**Calculated minimum direct gap, minimum optical phonon frequency and refractive index of crystals that contain aluminium**

For 9 crystals that contain aluminium, the minimum direct gap, minimum optical phonon frequency and refractive index were calculated in the unnamed code at the r2SCAN level and are listed in the table.

```
crystal             minimum direct gap (eV)  min. optical phonon at Γ (cm⁻¹)  long-wavelength refractive index
Al5GaSb6 (Pmm2)                       1.438                            47.34                              3.30
AlGa4InN6 (Cm)                        2.113                           134.97                              2.34
NaMg2AlTe4 (I-42m)                    2.871                            46.68                              2.24
Al2GeSe (I-42d)                       1.729                            93.75                              3.04
Sc3Al5N8 (Pm)                         3.984                           138.56                              2.25
Al3As2P (P3m1)                        2.751                            73.21                              2.81
AlSe (Pnnm)                           1.918                            57.72                              2.45
Sc3AlBN5 (Cm)                         1.594                          −193.21                              2.71
AlGaSe5 (I-4)                         2.071                            90.78                              2.94
```

The highest refractive index in the table belongs to Al5GaSb6 (3.30), the lowest to NaMg2AlTe4 (2.24). There is a general tendency for the refractive index to be lower in crystals where the minimum direct gap is larger.

The tendency does not hold for Al3As2P and AlSe. With a minimum direct gap of 2.751 eV against 1.918 eV, Al3As2P still has a refractive index of 2.81, which is higher than the 2.45 of AlSe. The same happens for AlGaSe5 compared with Sc3AlBN5. With 2.071 eV against 1.594 eV, AlGaSe5 has the larger minimum direct gap of the two, while its refractive index (2.94) is higher than that of Sc3AlBN5 (2.71). The 3 crystals that contain nitrogen have a mean refractive index of 2.43, the others one of 2.80. Negative values here are imaginary frequencies rather than real ones, and they indicate that the structure is unstable in this form.